The following table holds calculated values of the maximum atomic spin moment and outward shift of the neighbours for 10 tin vacancies in crystals that contain tin. The calculations were done with r2SCAN in VASP.

| crystal | crystal structure | defect | max. spin moment of an atom (μB) | mean outward shift of neighbours (Å) |
|---|---|---|---|---|
| Si3Sn | Pmn2_1 | Sn vacancy, cell of 31 atoms | 0.203 | −0.311 |
| KSnP | P6_3mc | Sn vacancy, cell of 23 atoms | 0.260 | −0.113 |
| SiGeSnN4 | Imma | Sn vacancy, cell of 27 atoms | 0.367 | 0.196 |
| SiGe2Sn3N8 | Imm2 | Sn vacancy (4-fold site), cell of 27 atoms | 0.390 | 0.210 |
| SnC | zinc blende | Sn vacancy, cell of 31 atoms | 0.431 | 0.254 |
| SnSiO4 | P-42_1m | Sn vacancy, cell of 23 atoms | 0.498 | 0.075 |
| Si3Sn3N8 | C2 | Sn vacancy (site 2 of 2), cell of 27 atoms | 0.579 | −0.076 |
| Sn2SO3 | R-3m | Sn vacancy (6-fold site), cell of 23 atoms | 0.634 | 0.373 |
| HfSn3O8 | Cmmm | Sn vacancy (site 1 of 2), cell of 23 atoms | 0.745 | 0.149 |
| TiFe2Sn | Heusler | Sn vacancy, cell of 31 atoms | 2.664 | −0.432 |

The outward shift of the neighbours ranges from −0.432 Å for the Sn vacancy in TiFe2Sn to 0.373 Å for the Sn vacancy in Sn2SO3. No clear relation between the outward shift of the neighbours and the maximum atomic spin moment can be seen in this table. For the 3 crystals that contain oxygen, the mean outward shift of the neighbours is 0.199 Å. For the remaining ones, it is −0.039 Å.